**Band gaps: values for crystals of two elements**

Listed here are 9 crystals of two elements with their band gaps. The values were calculated with r2SCAN+SOC, using the unnamed code. The mean atomic mass requires no calculation beyond the formula itself.

```
crystal               band gap (eV)  mean atomic mass (u)
ZrO2 (C2/m)                    4.96                    41
Li2Te (antifluorite)           2.68                    47
K2Se (antifluorite)            2.46                    52
Na2Te (antifluorite)           2.44                    58
InN (zinc blende)              0.00                    64
K2Te (antifluorite)            2.39                    69
GaSe (R3m)                     1.80                    74
LaN (rock salt)                0.12                    76
CaSb2 (P2_1/m)                 0.00                    95
```

The band gap and the mean atomic mass broadly move in opposite directions: where the former is larger, the latter is usually lower. The tendency does not hold for GaSe and InN. With a band gap of 1.80 eV, GaSe exceeds InN (0.00 eV), while its mean atomic mass of 74 u is higher than the 64 u of InN. For Li2Te 2.68 eV, Na2Te 2.44 eV, K2Te 2.39 eV, where one element moves down its group, the band gap diminishes throughout.